Listed in the table are the densities of states near the Fermi level of 14 crystals of four elements, computed with PBEsol using the Quantum ESPRESSO code. The structures themselves come from an earlier relaxation with rev-vdW-DF2, not from the method used for the properties. Unlike the other columns, the mean atomic mass needs no calculation of this kind, since it is fixed by the formula.

| crystal | structure | mean atomic mass (u) | DOS within 0.2 eV of the Fermi level (states/eV per atom) |
|---|---|---|---|
| ScGa2BN4 | P-6m2 | 31.41 | 0.20 |
| Ga2BSbN4 | P-6m2 | 41.01 | 0.24 |
| VMoTe2Se2 | P3m1 | 93.34 | 0.30 |
| PtMo2Te4Se2 | P3m1 | 117.26 | 0.46 |
| Cr2PtTe4Se2 | P3m1 | 107.49 | 0.43 |
| PtW2Te4Se2 | P3m1 | 136.79 | 0.41 |
| CdCu2PbO4 | P4mm | 63.84 | 0.28 |
| Si4SnPbC4 | P3m1 | 48.63 | 0.19 |
| CdHgH2F2 | Cmmm | 58.84 | 0.16 |
| Ti2PtTe4Se2 | P3m1 | 106.57 | 0.50 |
| WSnTe3Se | P3m1 | 127.39 | 0.38 |
| TaMoSeS3 | P3m1 | 75.34 | 0.41 |
| VMoP2I2 | P-6m2 | 77.11 | 0.90 |
| CdCuH2F2 | Cmmm | 35.99 | 0.24 |

Crystals with a higher mean atomic mass tend to have a higher density of states near the Fermi level as well, although the trend is not strict. One exception is worth pointing out: WSnTe3Se has a higher mean atomic mass than VMoP2I2 (127.39 u against 77.11 u), but its density of states near the Fermi level is lower, 0.38 states/eV per atom compared with 0.90 states/eV per atom.

PtW2Te4Se2 and Ti2PtTe4Se2 likewise do not follow this pattern. With 136.79 u, PtW2Te4Se2 has a higher mean atomic mass than Ti2PtTe4Se2, which has 106.57 u, but the density of states near the Fermi level of PtW2Te4Se2 (0.41 states/eV per atom) is lower than that of Ti2PtTe4Se2 (0.50 states/eV per atom). Averaged over the 4 crystals that contain molybdenum, the density of states near the Fermi level is 0.52 states/eV per atom. For the remaining crystals the average is 0.30 states/eV per atom.